The table below lists the formation energy and volume per atom of 10 crystals of space group P6_3/mmc that contain tin, which we calculate with PBEsol in VASP. Unlike the other values, the mean atomic mass follows directly from the formula.

```
crystal	formation energy (eV/atom)	volume per atom (Å³)	mean atomic mass (u)
CuSn3	0.147	23.651	105
SrSnTe3	-0.540	32.827	118
SrSnSe3	-0.811	27.305	89
LiCdSn	-0.192	22.001	79
SrSnO3	-2.029	14.962	51
Ti2SnP	-0.872	17.526	61
Ag2AuSn3	-0.094	22.439	128
RbSn3	-0.159	33.381	110
Ti2Sn	-0.406	17.679	71
SrSnS3	-0.936	24.260	61
```

In most cases, a higher mean atomic mass goes together with a higher formation energy. Compare SrSnTe3 with CuSn3: SrSnTe3 has the higher mean atomic mass, 118 u against 105 u, while its formation energy of −0.540 eV/atom is lower than the 0.147 eV/atom of CuSn3. We see the same break for SrSnSe3 compared with Ti2Sn. The mean atomic mass of SrSnSe3 is higher, at 89 u against 71 u for Ti2Sn, while its formation energy is lower, at −0.811 eV/atom against −0.406 eV/atom.